Results for point defects in crystals that contain hafnium, substitution energy, distance to the site's neighbours and change in volume per atom

This log entry collects the substitution energy, distance to the site's neighbours and change in volume per atom of 8 point defects in crystals that contain hafnium, calculated at the r2SCAN level in VASP.

| crystal | crystal structure | defect | substitution energy (eV) | mean distance to neighbours (Å) | change in volume (%) |
|---|---|---|---|---|---|
| Ba2ZrHfO6 | P4/mmm | In-doped, cell of 40 atoms | 8.4 | 2.160 | 0.97 |
| HfN | rock salt | Ga-doped, cell of 32 atoms | 4.5 | 2.175 | −0.69 |
| HfTiN2 | Pmmn | W-doped, cell of 32 atoms | 3.8 | 2.229 | 0.18 |
| HfTaC2 | P4/mmm | P-doped, cell of 32 atoms | 1.5 | 2.446 | 2.94 |
| Hf2S | P6_3/mmc | Nb-doped, cell of 24 atoms | 1.0 | 2.560 | −0.84 |
| HfIr3 | Cu3Au type | Sc-doped, cell of 32 atoms | 0.9 | 2.789 | −0.16 |
| ZrHfTi2Si8 | Cm | Ta-doped, cell of 24 atoms | 0.8 | 2.700 | 0.41 |
| Hf5Si3 | P6_3/mcm | Ga-doped, cell of 32 atoms | 0.6 | 2.900 | 0.43 |

On the whole, distance to the site's neighbours and substitution energy move in opposite directions. Where the distance to the site's neighbours is larger, the substitution energy is mostly lower. An exception is Sc-doped HfIr3 against Ta-doped ZrHfTi2Si8. Its distance to the site's neighbours is larger (2.789 Å against 2.700 Å), yet its substitution energy is higher (0.9 eV against 0.8 eV).

Neutral defects throughout, and the energies assume atoms are exchanged with the pure elements.